The following table collects calculated density of states near the Fermi level, density and volume per atom for 8 crystals of space group P-3m1. We obtain them with LDA in SIESTA. The calculations do not produce the mean atomic mass. It follows from the formula.

| crystal | mean atomic mass (u) | DOS within 0.2 eV of the Fermi level (states/eV per atom) | density (g/cm³) | volume per atom (Å³) |
|---|---|---|---|---|
| WMo2 | 125.2 | 0.56 | 13.63 | 15.25 |
| Nb2W | 123.2 | 0.84 | 12.41 | 16.49 |
| PdRu | 103.7 | 1.30 | 12.59 | 13.68 |
| In3Ir2 | 145.8 | 0.58 | 12.85 | 18.84 |
| TaSnSe4 | 102.6 | 0.35 | 7.46 | 22.85 |
| Al2GaInSe6 | 71.2 | 0.37 | 5.10 | 23.20 |
| TiAg | 77.9 | 0.85 | 8.01 | 16.14 |
| CuAuSn2 | 124.5 | 0.31 | 10.48 | 19.73 |

The smallest volume per atom belongs to PdRu (13.68 Å³), the largest volume per atom to Al2GaInSe6 (23.20 Å³). In most cases, a crystal with a larger volume per atom shows a lower density of states near the Fermi level. Compare Nb2W with WMo2: the volume per atom is 16.49 Å³ for Nb2W and 15.25 Å³ for WMo2, while the density of states near the Fermi level is 0.84 states/eV per atom and 0.56 states/eV per atom. So the crystal with the larger volume per atom here has the higher density of states near the Fermi level. Compare Al2GaInSe6 with CuAuSn2 as well. Here the larger volume per atom belongs to Al2GaInSe6 (23.20 Å³, while CuAuSn2 has 19.73 Å³), and still Al2GaInSe6 shows a higher density of states near the Fermi level, namely 0.37 states/eV per atom against 0.31 states/eV per atom.

LDA usually gives volumes slightly smaller than measured, and so densities slightly too high.